The volume per atom and maximum atomic spin moment given here for 8 crystals that contain indium come from PBE calculations in VASP 6.6.1. Mean atomic masses follow from the formulas, not from the calculations.

| crystal | mean atomic mass (u) | volume per atom (Å³) | max. spin moment of an atom (μB) |
|---|---|---|---|
| CeIn5Rh (P4/mmm) | 117 | 24.0 | 0.7 |
| In13Fe6Pd7 (R-3) | 99 | 17.9 | 2.4 |
| Na2CrInO4 (C2/m) | 35 | 11.7 | 2.8 |
| In4Co15Ge (P4/mmm) | 71 | 12.8 | 1.5 |
| Mn3Zn2In (P4/mmm) | 68 | 14.9 | 3.1 |
| Sc6Cr2In (Immm) | 54 | 21.6 | 2.1 |
| VInO3 (R32) | 43 | 11.7 | 1.8 |
| Sr5InCo5 (P-6m2) | 77 | 25.9 | 1.6 |

The mean atomic mass mostly follows the volume per atom, being higher in crystals whose volume per atom is larger. Sc6Cr2In is an exception: its volume per atom is larger than that of In4Co15Ge (21.6 Å³ against 12.8 Å³), yet its mean atomic mass is lower (54 u against 71 u).